## Calculated maximum gap near the Fermi level, distance to the site's neighbours and change in volume per atom of point defects in crystals that contain antimony

Unnamed-code calculations with PBEsol supplied the maximum gap near the Fermi level, distance to the site's neighbours and change in volume per atom of the 11 point defects in crystals that contain antimony tabulated below.

```
crystal	crystal structure	defect	max. gap near the Fermi level (eV)	mean distance to neighbours (Å)	change in volume (%)
Al3In4Sb7	Cm	Ge-doped, cell of 42 atoms	0.31	2.6035	-1.0
AlGaSbP	Cm	Zn-doped, −1.5% biaxial strain in the (10-10) plane, cell of 36 atoms	0.27	2.4601	-0.4
GaSb	zinc blende	Be-doped, cell of 32 atoms	0.25	2.4469	-2.1
CdSbS2Br	C2/m	16.7% Si	0.32	2.4956	-0.9
Al3Ga2Sb5	C2	Si-doped, cell of 30 atoms	0.70	2.6286	0.9
MgTiNi2Sb2	I-42d	6.25% Te	0.35	2.8206	0.1
SrEuMg4Sb4	P2/m	25% Ge	0.24	2.7272	-4.2
ScSbO4	I-4	Lu-doped, cell of 48 atoms	3.60	2.0547	1.3
Al8SbAs7	C2	14.3% Sn	0.65	2.6381	3.3
Al2Ga2SbAs3	Amm2	Zn-doped, cell of 48 atoms	0.31	2.4750	-0.3
AlSb	zinc blende	As-doped, cell of 32 atoms	1.10	2.5027	-1.5
```

In this set the distance to the site's neighbours is largest for MgTiNi2Sb2 with 6.25% Te (2.8206 Å) and smallest for Lu-doped ScSbO4 (2.0547 Å). In this set, the distance to the site's neighbours does not follow the change in volume per atom in any recognizable way.